The table lists the band gap and volume per atom of 12 crystals of space group P3m1 that contain chlorine. All values were calculated with PBE in Quantum ESPRESSO. Calculations of this kind do not show whether all these crystals can be made. Some exist only on paper.

| crystal | band gap (eV) | volume per atom (Å³) |
|---|---|---|
| NaAu2Br2Cl | 0.000 | 24.6 |
| Cd2AsCl | 0.000 | 31.2 |
| CdHgSbCl | 0.000 | 35.9 |
| CdHgAsCl | 0.000 | 31.8 |
| CdHgPCl | 0.000 | 29.6 |
| LiAuCl2 | 1.247 | 23.7 |
| LiCuCl2 | 1.427 | 20.4 |
| Mg2PCl | 1.803 | 22.1 |
| NaAgCl2 | 1.973 | 22.6 |
| Cs3SbAsCl9 | 2.506 | 34.4 |
| Cs2ZnCdBr3Cl3 | 3.281 | 33.8 |
| Na2LiBr2Cl | 4.276 | 23.9 |

Knowing the volume per atom of a crystal in this table says little about its band gap. Compare LiAuCl2 and Na2LiBr2Cl. Their volume per atom is close, at 23.7 Å³ and 23.9 Å³. Their band gap is far apart, at 1.247 eV and 4.276 eV. Split the table in two. The 3 crystals that contain mercury average 0.000 eV in band gap. The others average 1.835 eV.